## Crystals that contain sodium: Debye temperature and elastic constant C33

The table below gives the Debye temperature and elastic constant C33 of 16 crystals that contain sodium, which I calculated with PBEsol in VASP 6.6.1.

```
crystal    structure  elastic Debye temperature (K)  C33 (GPa)
KNaI2           R-3m                            144       22.6
K2Na2Br2O     I4/mmm                            213       50.3
NaLi5Bi2        P3m1                            237       53.1
NaCdP         P6_3mc                            238       37.0
NaS3N           R-3c                            243       13.2
NaSrSb         P-62m                            246       67.0
KNaCl2        P4/mmm                            263       48.6
NaCuSe        P4/nmm                            268       68.1
NaSrP          P-62m                            351       89.4
NaZnP         P4/nmm                            356       80.2
K3NaS2O8       P-3m1                            376       73.8
NaC         I4_1/acd                            393       56.4
NaSn2BiO6         R3                            419      176.1
NaLiS       P6_3/mmc                            437       32.6
NaInO2          R-3m                            458      144.5
NaTiO2          R-3m                            699      240.4
```

I see a general tendency for Debye temperature and elastic constant C33 to increase together. NaLiS goes against this. Its Debye temperature is higher than that of NaSrSb (437 K against 246 K), yet its elastic constant C33 is lower (32.6 GPa against 67.0 GPa). Among the 5 entries that contain oxygen, the Debye temperature averages 433 K. The remaining crystals average 289 K. The calculations do not establish that each of these crystals can be made, and some of them are purely hypothetical.